**Films with (001) faces: computed electron affinity and band gap**

We look at 14 films with (001) faces in this table. The electron affinity and band gap were calculated with HSE06, using VASP 6.6.1. The geometry of each crystal was relaxed earlier, using PBEsol.

```json
[
  {"crystal": "ZrGeO4(001)", "crystal structure": "I4_1/a", "film": "10.5 Å", "electron affinity (eV)": 3.04, "band gap (eV)": 5.7},
  {"crystal": "La2O3(001)", "crystal structure": "P-3m1", "film": "18.1 Å", "electron affinity (eV)": 1.06, "band gap (eV)": 5.3},
  {"crystal": "LiAlO2(001)", "crystal structure": "P4_12_12", "film": "4.7 Å", "electron affinity (eV)": 2.16, "band gap (eV)": 5.0},
  {"crystal": "MgO(001)", "crystal structure": "–", "film": "10 Å, Mg at the surface", "electron affinity (eV)": 1.39, "band gap (eV)": 5.0},
  {"crystal": "TiO2(001)", "crystal structure": "P2_1/c", "film": "7.4 Å", "electron affinity (eV)": 4.24, "band gap (eV)": 4.5},
  {"crystal": "CaO(001)", "crystal structure": "–", "film": "14 Å, Ca at the surface", "electron affinity (eV)": 1.08, "band gap (eV)": 4.0},
  {"crystal": "InAuCl2(001)", "crystal structure": "–", "film": "9 Å, Au at the surface", "electron affinity (eV)": 3.26, "band gap (eV)": 3.6},
  {"crystal": "TiGeO4(001)", "crystal structure": "P-42_1m", "film": "17.6 Å", "electron affinity (eV)": 3.59, "band gap (eV)": 3.3},
  {"crystal": "NiWO4(001)", "crystal structure": "P2/c", "film": "7.4 Å", "electron affinity (eV)": 4.67, "band gap (eV)": 3.2},
  {"crystal": "KSbO2(001)", "crystal structure": "C2/c", "film": "9.2 Å", "electron affinity (eV)": 2.17, "band gap (eV)": 3.0},
  {"crystal": "RbAg2Br3(001)", "crystal structure": "–", "film": "10 Å, Ag at the surface", "electron affinity (eV)": 4.90, "band gap (eV)": 2.6},
  {"crystal": "GeO2(001)", "crystal structure": "rutile", "film": "7.2 Å", "electron affinity (eV)": 6.05, "band gap (eV)": 2.3},
  {"crystal": "SnS2(001)", "crystal structure": "Fd-3m", "film": "5.2 Å", "electron affinity (eV)": 4.27, "band gap (eV)": 2.3},
  {"crystal": "PbS(001)", "crystal structure": "rock salt", "film": "8.9 Å", "electron affinity (eV)": 3.26, "band gap (eV)": 1.4}
]
```

The band gap spans a range from 1.4 eV for PbS(001) to 5.7 eV for ZrGeO4(001). Compare the electron affinity with the band gap. On the whole, a larger electron affinity comes with a smaller band gap. Take TiO2(001) and KSbO2(001). The electron affinity of TiO2(001) is larger, 4.24 eV against 2.17 eV. But its band gap is larger, 4.5 eV against 3.0 eV.